Listed below are 11 crystals of three elements with their elastic constant C44 and Poisson's ratio, all calculated with PBEsol using Quantum ESPRESSO 7.5.

| crystal | C44 (GPa) | Poisson's ratio |
|---|---|---|
| CaHfN2 (P4/nmm) | 29 | 0.4083 |
| NaPbI3 (cubic perovskite) | 2 | 0.3395 |
| ScNi2Sn (Heusler) | 81 | 0.3248 |
| GaCuS2 (I-42d) | 52 | 0.3135 |
| TiAlRu2 (Heusler) | 102 | 0.3082 |
| HfSnO3 (cubic perovskite) | 64 | 0.2937 |
| K2PdF6 (Fm-3m) | 10 | 0.2896 |
| Na2MgF4 (I4/mmm) | 26 | 0.2672 |
| CaCo2Ge2 (I4/mmm) | 72 | 0.2428 |
| K3SeF (Pm-3m) | 12 | 0.2400 |
| CdSnF6 (R-3) | 28 | 0.1239 |

The values of Poisson's ratio span from 0.4083 for CaHfN2 down to 0.1239 for CdSnF6. Within this table, the Poisson's ratio cannot be read from the elastic constant C44.